Computed surface energy and mean nearest-neighbour distance of films that contain nitrogen

For 7 films that contain nitrogen, surface energy and mean nearest-neighbour distance were computed with MACE-MPA-0, using MACE, and are collected below.

```
crystal       crystal structure    film  surface energy (J/m²)  mean nearest-neighbour distance (Å)
TaMoN(100)               P4/nmm   6.2 Å                    2.6                                2.089
TiN(110)              rock salt  13.4 Å                    2.6                                2.077
AlN(110)            zinc blende   7.7 Å                    2.2                                1.859
ZrN(001)              rock salt  15.9 Å                    1.4                                2.261
HfTiN2(110)              P4/mmm   4.3 Å                    1.4                                2.127
ScInN2(110)              P4/mmm   9.2 Å                    1.0                                2.227
ScBN2(11-20)               P3m1   9.1 Å                   −1.2                                1.610
```

For this set, mean nearest-neighbour distance shows no obvious dependence on surface energy. Looking down the mean nearest-neighbour distance column, the values run from 1.610 Å for ScBN2(11-20) to 2.261 Å for ZrN(001).